### Table of electron affinity and band gap for single layers

The table lists electron affinity and band gap for 11 single layers. All values were calculated with PBEsol in GPAW 26.7.0. Relaxation of the structures was done earlier, with PBE.

```
crystal     electron affinity (eV)  band gap (eV)
BrO3                         7.188            0.9
TiSnF8                       6.544            3.8
CuAuO4F2                     5.496            1.1
TaInP2Br2                    5.425            0.4
ScBiTeSe2                    5.135            0.8
CdHgBr4                      4.890            2.2
PtSnSe3S                     4.657            0.9
In6TeSe3S2                   4.607            1.3
Al3Se2S                      4.034            1.9
Al2SeS2                      3.591            0.5
MgAu2SiS4                    3.477            1.9
```

The electron affinity does not follow the band gap in any clear way in these data. The band gap of TiSnF8 is 3.8 eV, the largest here. The band gap of TaInP2Br2 is 0.4 eV, the smallest here.